**Results for crystals that contain hafnium: formation energy and volume per atom**

Listed below are 7 crystals that contain hafnium with their formation energy and volume per atom, as obtained from PW91 calculations in VASP. The mean atomic mass is not a calculated result but follows directly from the chemical formula.

```
crystal        structure  formation energy (eV/atom)  mean atomic mass (u)  volume per atom (Å³)
HfMo2        cubic Laves                      -0.171                 123.5                18.125
ZrHfSe4            P-4m2                      -1.078                  97.6                24.103
HfC            rock salt                      -1.035                  95.3                12.578
HfO2              P2_1/c                      -3.666                  70.2                11.664
HfTi3Si2Ge2           Pm                      -0.646                  65.4                16.251
HfTiMoN3            P3m1                      -1.230                  60.7                10.511
ZrHfSiO6            P3m1                      -2.864                  43.8                10.099
```

Crystals with a higher mean atomic mass tend to have a larger volume per atom as well. Against this tendency, the volume per atom of HfMo2 (18.125 Å³) is smaller than that of ZrHfSe4 (24.103 Å³), even though the mean atomic mass of HfMo2 (123.5 u) is higher than that of ZrHfSe4 (97.6 u). At the upper end of the range of volume per atom lies ZrHfSe4 with 24.103 Å³. At the lower end lies ZrHfSiO6 with 10.099 Å³.

Calculated volumes are usually slightly overestimated by PW91, and the densities are slightly underestimated as a result. Whether each of these crystals can actually be made is not established by such calculations, and some are known only on paper.